# Table of maximum shift of a host atom and maximum gap near the Fermi level for point defects in crystals that contain silicon

I ran r2SCAN calculations in the unnamed code on 12 point defects in crystals that contain silicon to get their maximum shift of a host atom and maximum gap near the Fermi level. The table gives the results.

```
crystal     crystal structure                                                       defect  max. shift of a host atom (Å)  max. gap near the Fermi level (eV)
SiGeSnO6                   P1                    O vacancy (site 5 of 6), cell of 26 atoms                          0.474                                3.46
HfSiO4                 Pmn2_1                             O interstitial, cell of 49 atoms                          0.802                                3.42
Ca3SiO5                   R3m                    O vacancy (site 2 of 9), cell of 26 atoms                          0.356                                2.77
Zn4SiGeO8                 I-4                             O interstitial, cell of 43 atoms                          0.764                                2.60
ZrHfSi2O8                C2/m                    O vacancy (site 4 of 4), cell of 35 atoms                          0.257                                2.00
SiTe2                       –            Te vacancy (site 2 of 2), sheet, cell of 23 atoms                          0.658                                1.70
SiGe2Sn3N8                 Pm            Sn-on-Ge antisite (site 2 of 2), cell of 28 atoms                          0.231                                1.38
SiC                    P6_3mc                            Co interstitial, cell of 73 atoms                          0.120                                0.85
SiGe5N8                   I-4                   N vacancy (next to 3 Ge), cell of 27 atoms                          0.199                                0.68
SiS                         –                           S vacancy, sheet, cell of 47 atoms                          0.389                                0.53
Si7Ge8Sn                F-43m  Sn-on-Ge antisite (next to 3 Si and 1 Sn), cell of 32 atoms                          0.125                                0.45
Si5Ge7Sn2                Imm2                          Ge-on-Sn antisite, cell of 28 atoms                          0.160                                0.38
```

On the whole, the maximum shift of a host atom is larger where the maximum gap near the Fermi level is larger. Compare the O vacancy in Ca3SiO5 with the Te vacancy in SiTe2: the first has the larger maximum gap near the Fermi level (2.77 eV against 1.70 eV) and still the smaller maximum shift of a host atom (0.356 Å against 0.658 Å). The 5 crystals that contain oxygen have a mean maximum gap near the Fermi level of 2.85 eV, the others one of 0.85 eV.